## Computed change in volume per atom and substitution energy for a set of point defects in crystals that contain silicon

Calculations with PBEsol in VASP 6.6.1 yielded the change in volume per atom and substitution energy of 8 point defects in crystals that contain silicon, which are listed below.

| crystal | crystal structure | defect | change in volume (%) | substitution energy (eV) |
|---|---|---|---|---|
| CoSi2 | fluorite | Au-doped, cell of 24 atoms | 3.836 | 2.0 |
| Si4GeC3 | P-4m2 | P-doped, cell of 32 atoms | 3.607 | 1.3 |
| TiSi4C5 | R3m | Sb-doped, cell of 40 atoms | 2.285 | 3.3 |
| La2CuSi3 | P-6m2 | Ba-doped, cell of 24 atoms | 2.076 | 1.6 |
| Ta6SiGe | Pm-3 | In-doped, cell of 32 atoms | 1.599 | 1.5 |
| Si5Ge2Sn5 | Pmm2 | As-doped, cell of 24 atoms | 0.997 | 0.1 |
| TiSiC2 | P3m1 | Ta-doped, cell of 48 atoms | 0.504 | 0.8 |
| SrSi2 | P4_132 | Ni-doped, cell of 24 atoms | -1.495 | -0.3 |

The data suggest that the substitution energy is generally higher in crystals whose change in volume per atom is larger. An exception is P-doped Si4GeC3: its change in volume per atom (3.607 %) is larger than that of Ba-doped La2CuSi3 (2.076 %), yet its substitution energy (1.3 eV) is lower than that of Ba-doped La2CuSi3 (1.6 eV). Among the crystals considered, Au-doped CoSi2 has the largest change in volume per atom (3.836 %) and Ni-doped SrSi2 the smallest (-1.495 %). The energies of the neutral defects studied here correspond to the exchange of atoms with the pure elements.